Calculated electron affinity and ionisation energy for films with (100) faces

We calculated electron affinity and ionisation energy for 11 films with (100) faces with PBEsol, running SIESTA. The values follow. All calculations use structures relaxed with PBE.

```
crystal          crystal structure             film  electron affinity (eV)  ionisation energy (eV)
Ge4Se5S3(100)                   C2           15.3 Å                   4.318                    5.67
ZrHfO4(100)                   Pmmn            3.6 Å                   2.484                    6.12
ZnCd4Te5(100)                 Imm2            4.6 Å                   3.185                    5.43
TaNbO5(100)                 Pmn2_1            7.7 Å                   4.056                    6.36
SiGeO4(100)                   P2_1            4.4 Å                   4.366                    8.27
PdRuGe2(100)                  P2_1            9.8 Å                   4.362                    4.47
Li3AgBrCl3(100)               I4mm           12.9 Å                   3.121                    5.79
VS(100)                       Pnma            5.8 Å                   4.801                    4.85
SrCa2MgPb2(100)             Pmn2_1            7.6 Å                   2.863                    2.91
In5AsP4(100)                  Imm2            4.2 Å                   3.448                    5.28
GeSn(100)                     Pmm2  6.6 Å, H-capped                   3.624                    4.55
```

Ionisation energy ranges from 2.91 eV for SrCa2MgPb2(100) to 8.27 eV for SiGeO4(100). Knowing the electron affinity of a crystal here says little about its ionisation energy. For SiGeO4(100) and PdRuGe2(100) the electron affinities are nearly equal, 4.366 eV and 4.362 eV, while the ionisation energies differ clearly, 8.27 eV and 4.47 eV.